A table of films with (001) faces with density of states near the Fermi level and work function

The density of states near the Fermi level and work function below are computed values. We got them with rev-vdW-DF2 in CP2K 2026.2, for 13 films with (001) faces. One thing to know: the crystal structures came from an earlier relaxation with PBE.

| crystal | crystal structure | film | DOS within 0.2 eV of the Fermi level (states/eV per atom) | work function (eV) |
|---|---|---|---|---|
| TiSi2(001) | Cmcm | 12.5 Å | 0.292 | 4.72 |
| BaAgO2(001) | Cmcm | 6.6 Å | 0.431 | 3.72 |
| AuSn4(001) | Ccce | 10.0 Å | 0.454 | 4.39 |
| PdSe2(001) | Pa-3 | 12.5 Å | 0.455 | 5.09 |
| TiN(001) | rock salt | 14.9 Å | 0.478 | 3.18 |
| PdGe(001) | Pnma | 9.5 Å | 0.512 | 4.70 |
| TiVSi4(001) | P2/c | 8.1 Å | 0.642 | 4.46 |
| TiSi(001) | Pnma | 10.0 Å | 0.860 | 4.13 |
| Ti2Pd3(001) | Cmcm | 4.6 Å | 0.902 | 4.37 |
| TiPt8(001) | I4/mmm | 7.9 Å | 1.025 | 5.43 |
| Nb(001) | bcc | 9.9 Å | 1.062 | 3.74 |
| TiCoSi(001) | Pnma | 3.4 Å | 1.171 | 3.92 |
| IrRu(001) | Pmmn | 14.2 Å | 1.225 | 5.05 |

The density of states near the Fermi level doesn't tell you much about the work function here. They aren't related in any clear way. For the density of states near the Fermi level, the two ends are IrRu(001) at 1.225 states/eV per atom and TiSi2(001) at 0.292 states/eV per atom.